### Sheets that contain selenium: mean nearest-neighbour distance, layer spacing and density of states near the Fermi level

We consider here 8 sheets that contain selenium, whose mean nearest-neighbour distance, layer spacing and density of states near the Fermi level were computed with r2SCAN+rVV10 in the unnamed plane-wave code and are listed in the table that follows.

```
crystal,form,mean nearest-neighbour distance (Å),layer spacing (Å),DOS within 0.2 eV of the Fermi level (states/eV per atom)
CrSe2,"turned 180°, Se over Se",2.4870,6.70,0.6
TiNbSe,2 layers,2.6537,9.87,0.6
TaMoSe4,2 layers,2.5506,6.41,0.5
Ti2TaSe6,2 layers,2.5537,6.17,0.4
Bi3Se4,2 layers,2.9008,12.70,0.3
SnPbTeSe2,3 layers,2.8429,10.12,0.3
TaSn2SeS5,2 layers,2.4878,5.98,0.2
ScNb2InSe4S4,2 layers,2.4979,5.99,0.1
```

There is a general tendency for the layer spacing to be larger in those crystals whose mean nearest-neighbour distance is larger. The tendency does not hold for Ti2TaSe6 and CrSe2. Although the mean nearest-neighbour distance of Ti2TaSe6 is larger (2.5537 Å as against 2.4870 Å), its layer spacing of 6.17 Å is smaller than the 6.70 Å of CrSe2. Of the crystals in the table, Bi3Se4 has the largest mean nearest-neighbour distance, at 2.9008 Å, and CrSe2 the smallest, at 2.4870 Å.